Here are 8 point defects in crystals that contain bismuth with their distance to the site's neighbours and maximum atomic spin moment. Every value was computed with PBEsol, and the runs were done in GPAW 26.7.0.

```
crystal    crystal structure                             defect  mean distance to neighbours (Å)  max. spin moment of an atom (μB)
LaFe2BiO6                 R3                             25% Ti                            1.960                              3.58
MnBiSbTe4                  –  Sn-doped, sheet, cell of 28 atoms                            3.081                              3.99
BiSbTe3                    –                    14.3% Si, sheet                            2.851                              0.13
Bi2S3                      –                     8.33% P, sheet                            2.712                              0.13
BiFeO3                   R3c         Ni-doped, cell of 30 atoms                            2.023                              3.60
MnBi2Te4                   –                    12.5% Sn, sheet                            3.094                              4.01
Na3Bi                  Fm-3m         Ge-doped, cell of 32 atoms                            3.184                              0.12
AlBiO3                   R3c         Pb-doped, cell of 40 atoms                            2.245                              0.21
```

There is no clear link between the distance to the site's neighbours and the maximum atomic spin moment in these results. The maximum atomic spin moment spans from 0.12 μB for Ge-doped Na3Bi up to 4.01 μB for MnBi2Te4 with 12.5% Sn.